I ran SOGGA calculations in VASP 6.6.1 for 8 crystals that contain gallium. The table gives their formation energy and bulk modulus.

```
crystal      structure  formation energy (eV/atom)  bulk modulus (GPa)
Ga2SbAsN2         P3m1                       0.176                94.0
Ga2InAsN2         P3m1                      -0.074               111.2
Ga6As5N           P31m                      -0.256                82.4
GaAgSe2          I-42d                      -0.379                62.7
AlGa2AsN2         P3m1                      -0.435               115.3
NaGa2AgSe4         I-4                      -0.561                46.1
Mg2GaAgSe4       I-42m                      -0.752                54.4
CaMgGaAgSe4        I-4                      -0.861                49.1
```

Crystals with a higher formation energy mostly have a higher bulk modulus as well. It is a tendency, not a strict rule. Ga2SbAsN2 and AlGa2AsN2 go against this. Ga2SbAsN2 has the higher formation energy, 0.176 eV/atom against -0.435 eV/atom. Yet its bulk modulus is lower, 94.0 GPa against 115.3 GPa. Averaged over the 4 crystals that contain selenium, the formation energy is -0.638 eV/atom. For the rest it is -0.147 eV/atom. The formation energy of Ga2SbAsN2 is the highest here, 0.176 eV/atom. The formation energy of CaMgGaAgSe4 is the lowest, -0.861 eV/atom.